### Ionisation energy, mean nearest-neighbour distance and minimum direct gap: results for films that contain boron

Calculations with r2SCAN in VASP gave ionisation energy, mean nearest-neighbour distance and minimum direct gap for 8 films that contain boron, as tabulated below.

| crystal | crystal structure | film | ionisation energy (eV) | mean nearest-neighbour distance (Å) | minimum direct gap (eV) |
|---|---|---|---|---|---|
| Al2BAs3(010) | Imm2 | 5.7 Å | 4.73 | 2.2500 | 0.618 |
| TlBS3(010) | P2_1/c | 11.8 Å | 4.92 | 2.1577 | 2.428 |
| Al2BAsP2(100) | Imm2 | 5.5 Å | 5.58 | 2.1121 | 0.631 |
| BPS4(100) | I-4 | 7.9 Å | 5.78 | 1.9333 | 2.426 |
| BP(10-10) | wurtzite | 16.5 Å | 5.05 | 1.9287 | 1.605 |
| AlBSbN(11-20) | P3m1 | 6.8 Å | 4.51 | 1.7751 | 0.609 |
| AlBPN(11-20) | P3m1 | 9.5 Å | 5.17 | 1.7172 | 1.970 |
| BSbO4(100) | I-4 | 7.2 Å | 6.85 | 1.5190 | 3.498 |

In most pairs of crystals, the one with the larger minimum direct gap also has the higher ionisation energy. The tendency does not hold for TlBS3(010) and Al2BAsP2(100). With minimum direct gap values of 2.428 eV and 0.631 eV, the ionisation energy of TlBS3(010) is lower: 4.92 eV against 5.58 eV.